## Computed work function and density of states near the Fermi level for films that contain tungsten

Below are 15 films that contain tungsten. The columns give their work function and density of states near the Fermi level. These values come from PBE calculations in CP2K. The structures used here come from a relaxation with PBEsol.

| crystal | crystal structure | film | work function (eV) | DOS within 0.2 eV of the Fermi level (states/eV per atom) |
|---|---|---|---|---|
| TaW(100) | Cmmm | 11.2 Å | 3.995 | 1.1 |
| W2Mo5(0001) | R-3m | 6.3 Å | 3.964 | 1.0 |
| WSiGe(110) | I4mm | 4.6 Å | 4.471 | 0.9 |
| W2Mo3(100) | C2/m | 10.5 Å | 4.080 | 0.8 |
| In2WMoAs2(100) | C2/m | 18.7 Å | 4.023 | 0.8 |
| TaWSi3Ge(010) | Amm2 | 6.9 Å | 4.434 | 0.7 |
| CoWB(001) | Pnma | 9.8 Å | 4.154 | 0.6 |
| TaW2(001) | Fmmm | 13.5 Å | 4.894 | 0.6 |
| AlWAs(110) | I4mm | 9.3 Å | 4.105 | 0.6 |
| CoW2B2(100) | Immm | 6.3 Å | 4.708 | 0.6 |
| VW2Si6(001) | Immm | 9.5 Å | 4.870 | 0.5 |
| TaWC2(010) | C2/m | 6.2 Å | 4.388 | 0.5 |
| Ti2NbW3C6(010) | C2/m | 4.6 Å | 4.210 | 0.5 |
| TaW2N3(10-10) | P-62m | 17.3 Å | 4.625 | 0.5 |
| WP2(010) | Cmc2_1 | 11.1 Å | 4.934 | 0.4 |

The work function ranges from 3.964 eV to 4.934 eV. The low end is W2Mo5(0001). The high end is WP2(010). Crystals with a larger work function mostly have a lower density of states near the Fermi level. This is a tendency, not a strict rule. An exception: WSiGe(110) has a work function of 4.471 eV, above the 4.105 eV of AlWAs(110). Its density of states near the Fermi level, 0.9 states/eV per atom, is higher than the 0.6 states/eV per atom of AlWAs(110). The work function hardly differs between TaW(100) and In2WMoAs2(100). It is 3.995 eV and 4.023 eV. The density of states near the Fermi level is clearly different, at 1.1 states/eV per atom and 0.8 states/eV per atom.